## Calculated defect formation energy and gap between filled and empty levels of platinum vacancies

Calculations with r2SCAN in GPAW give the defect formation energy and gap between filled and empty levels of the 7 platinum vacancies listed here.

```
crystal      crystal structure                        defect  defect formation energy (eV)  gap between filled and empty levels (eV)
Na2PtC2                  P-3m1  Pt vacancy, cell of 29 atoms                           1.8                                     0.685
PtP2                      Pa-3  Pt vacancy, cell of 23 atoms                           4.4                                     0.000
K2PtC2                   P-3m1  Pt vacancy, cell of 29 atoms                           2.1                                     1.220
HfPtSi                    Pnma  Pt vacancy, cell of 23 atoms                           3.0                                     0.000
Ti4PdPt3Ge4              P-43m  Pt vacancy, cell of 23 atoms                           3.4                                     0.553
Li2PtH4                 I4/mmm  Pt vacancy, cell of 27 atoms                           3.0                                     1.605
YPtBi             half-Heusler  Pt vacancy, cell of 23 atoms                           1.8                                     0.000
```

The gap between filled and empty levels does not follow the defect formation energy in any clear way for these crystals.

Each defect is neutral, and its energy is given for exchange of atoms with the pure elements.